The table lists electron affinity, minimum direct gap and ionisation energy for 13 films with (010) faces. All values were calculated at the PBE0@PBE level with GPAW. Before these calculations, all structures had been relaxed with PBEsol.

```
crystal          crystal structure    film  electron affinity (eV)  minimum direct gap (eV)  ionisation energy (eV)
Na2CdSnSe4(010)               C2/m   9.9 Å                    3.89                     1.98                   5.844
Al5InN6(010)                  C2/m  13.3 Å                    3.46                     2.14                   5.597
GaInN2(010)                 Pmc2_1   5.8 Å                    3.85                     2.51                   6.360
GaAlAs2(010)                Pmc2_1  13.8 Å                    3.28                     2.57                   5.821
AlGa2N3(010)                  Immm   4.2 Å                    2.50                     3.16                   5.666
AlGa2AsP2(010)                  Cm   3.9 Å                    3.10                     3.47                   6.420
GaAlN2(010)                 Pmc2_1   5.4 Å                    2.76                     4.49                   7.046
CaH2(010)                     Pnma   5.3 Å                    0.57                     4.83                   5.300
MgSiN2(010)                 Pna2_1   6.5 Å                    2.03                     5.07                   6.713
Sr2ZnWO6(010)               P2_1/c   5.6 Å                    1.47                     5.52                   6.893
SiGeO4(010)                     Pc  21.2 Å                    4.16                     5.66                   9.800
CaZnF4(010)                   Cmmm   3.5 Å                    2.21                     6.70                   8.912
AlHO2(010)                    Pnma   5.7 Å                    2.02                     6.97                   8.965
```

The ionisation energy tends to follow the minimum direct gap. Higher values of one mostly come with higher values of the other. An example against the trend: CaH2(010) has a minimum direct gap of 4.83 eV, GaInN2(010) one of 2.51 eV. The ionisation energy of CaH2(010) is 5.300 eV, which is lower than 6.360 eV for GaInN2(010). AlHO2(010) has the largest minimum direct gap here (6.97 eV). Na2CdSnSe4(010) has the smallest (1.98 eV).